I calculated the effective hole mass and minimum direct gap of 6 crystals that contain cadmium with revPBE in SIESTA, and the table below lists the results. The structures are not relaxed at this level. I took them from a PBE relaxation done beforehand.

```
crystal,structure,hole mass (mₑ),minimum direct gap (eV)
MgCd5Se3S3,P3m1,0.3,1.0
CdPbSeS,R3m,0.5,1.1
CdPbTe2,R3m,0.6,1.3
CdPbSe2,R3m,0.8,1.4
CdPbS2,R3m,1.0,1.6
CdHgC2O6,R-3,1.8,2.7
```

I ranked the rows by the minimum direct gap and by the effective hole mass, and the two rankings agree completely. I split the table: the 3 crystals that contain selenium average 0.5 mₑ in effective hole mass, the remaining ones 1.1 mₑ. Going down the group in the series CdPbS2 1.0 mₑ, CdPbSe2 0.8 mₑ, CdPbTe2 0.6 mₑ, the effective hole mass falls at each step.